The table below lists the mean nearest-neighbour distance and surface energy of 14 films with (111) faces, calculated with MACE-MPA-0 in MACE.

| crystal | crystal structure | film | mean nearest-neighbour distance (Å) | surface energy (J/m²) |
|---|---|---|---|---|
| Ag(111) | fcc | 4.8 Å | 2.9401 | 0.696 |
| MnPt3(111) | Cu3Au type | 11.3 Å | 2.7576 | 1.686 |
| Al3Rh(111) | Cu3Au type | 13.3 Å | 2.6601 | 0.847 |
| W(111) | bcc | 6.4 Å | 2.6521 | 3.994 |
| Cu(111) | fcc | 16.8 Å | 2.5646 | 1.228 |
| GaFe3(111) | Cu3Au type | 8.3 Å | 2.5246 | 1.730 |
| AlFe3(111) | Cu3Au type | 8.3 Å | 2.5020 | 1.961 |
| Ni(111) | fcc | 16.3 Å | 2.4897 | 2.609 |
| Al2Cu(111) | antifluorite | 13.2 Å | 2.4819 | 1.139 |
| Mo(111) | bcc | 4.5 Å | 2.4713 | 3.048 |
| Co3Cu(111) | Cu3Au type | 8.2 Å | 2.4455 | 1.837 |
| NiSi2(111) | fluorite | 15.6 Å | 2.3271 | 1.139 |
| CeO2(111) | fluorite | 6.2 Å | 2.3231 | 0.560 |
| CoSi2(111) | fluorite | 15.5 Å | 2.3071 | 1.507 |

The values of mean nearest-neighbour distance show no clear dependence on surface energy here. The largest mean nearest-neighbour distance in the table is found for Ag(111) (2.9401 Å), and the smallest mean nearest-neighbour distance for CoSi2(111) (2.3071 Å).